The table lists formation energy, density, density of states near the Fermi level and lattice parameter a for 6 crystals of space group Imm2 that contain arsenic. All values were calculated with optB88-vdW in SIESTA 5.4.2.

| crystal | formation energy (eV/atom) | density (g/cm³) | DOS within 0.2 eV of the Fermi level (states/eV per atom) | a (Å) |
|---|---|---|---|---|
| La2GaPt2As | −1.15 | 9.57 | 0.5 | 4.19 |
| La2GaPd2As | −1.02 | 7.48 | 0.5 | 4.17 |
| La2GaNi2As | −0.78 | 7.03 | 0.7 | 4.14 |
| La2GaCo2As | −0.59 | 7.11 | 0.9 | 4.21 |
| TiSnAs2S2 | −0.57 | 4.97 | 0.6 | 3.46 |
| TiSnAs2Se2 | −0.41 | 5.63 | 0.7 | 3.63 |

There is a tendency here. Crystals with a larger lattice parameter a mostly show a higher density too. Not every crystal fits. La2GaCo2As has a larger lattice parameter a than La2GaPt2As (4.21 Å against 4.19 Å), but a lower density (7.11 g/cm³ against 9.57 g/cm³). Replace one element by the next one down its group: La2GaNi2As 4.14 Å, La2GaPd2As 4.17 Å, La2GaPt2As 4.19 Å. Each step raises the lattice parameter a.

Calculations of this kind do not show whether all of these crystals can be made. Some exist only on paper.